In the table below, 10 films with (100) faces are listed together with their minimum direct gap and electron affinity, which were calculated with rev-vdW-DF2 using CP2K. Relaxation of the crystal structures had been carried out with PBEsol in advance.

| crystal | crystal structure | film | minimum direct gap (eV) | electron affinity (eV) |
|---|---|---|---|---|
| LiBiTeSe(100) | Pmn2_1 | 6.7 Å | 0.761 | 4.41 |
| GaInS2(100) | Pmn2_1 | 7.5 Å | 1.410 | 4.55 |
| ZnSb2O6(100) | P4_2/mnm | 4.7 Å | 1.575 | 6.54 |
| BaAl2Te4(100) | I422 | 16.9 Å | 1.656 | 3.79 |
| MgScSe2I(100) | I-4m2 | 4.3 Å | 1.878 | 3.62 |
| ZnCd2SeS2(100) | I-4m2 | 4.1 Å | 1.929 | 3.80 |
| ZrHfO4(100) | Pmmn | 5.4 Å | 2.473 | 2.49 |
| HfO2(100) | P4_2/nmc | 5.4 Å | 2.617 | 2.30 |
| PbBrF(100) | P4/nmm | 10.4 Å | 2.854 | 3.38 |
| CsCSN(100) | Pnma | 4.0 Å | 3.918 | 1.76 |

As a rule, the crystals with the larger minimum direct gap are those with the smaller electron affinity. An exception is found in ZnSb2O6(100) and LiBiTeSe(100): ZnSb2O6(100) has the larger minimum direct gap of the two (1.575 eV against 0.761 eV), yet its electron affinity is larger than that of LiBiTeSe(100) (6.54 eV against 4.41 eV). ZnSb2O6(100) is found to have the largest electron affinity in the table (6.54 eV), while CsCSN(100) has the smallest (1.76 eV).